Effective electron mass and effective hole mass of crystals that contain mercury

The effective electron mass and effective hole mass given here for 8 crystals that contain mercury were obtained by calculation, using PBE as implemented in FLEUR. The mean atomic mass depends only on the formula and is listed for reference, not as a calculated result.

| crystal | structure | electron mass (mₑ) | mean atomic mass (u) | hole mass (mₑ) |
|---|---|---|---|---|
| Cs2CaHgF6 | Fm-3m | 0.7 | 62 | 1.7 |
| HgTe | P3_221 | 0.5 | 164 | 0.7 |
| Mg6HgS7 | R-3m | 0.5 | 41 | 0.9 |
| Mg5HgO6 | C2/m | 0.3 | 35 | 1.0 |
| HgSbAsO6 | P312 | 0.2 | 55 | 1.0 |
| Be2HgTe2Se | I-4m2 | 0.1 | 92 | 0.2 |
| ZnCdHgS3 | P3m1 | 0.1 | 79 | 0.2 |
| Cd2HgS3 | P3m1 | 0.1 | 87 | 0.1 |

As a general tendency, the effective hole mass is larger where the effective electron mass is larger. Not every pair follows the trend. HgTe, whose effective electron mass is larger than that of HgSbAsO6 (0.5 mₑ versus 0.2 mₑ), has an effective hole mass of 0.7 mₑ, which is smaller than the 1.0 mₑ found for HgSbAsO6. Cs2CaHgF6 has the largest effective hole mass in this set, 1.7 mₑ, while Cd2HgS3 has the smallest, 0.1 mₑ.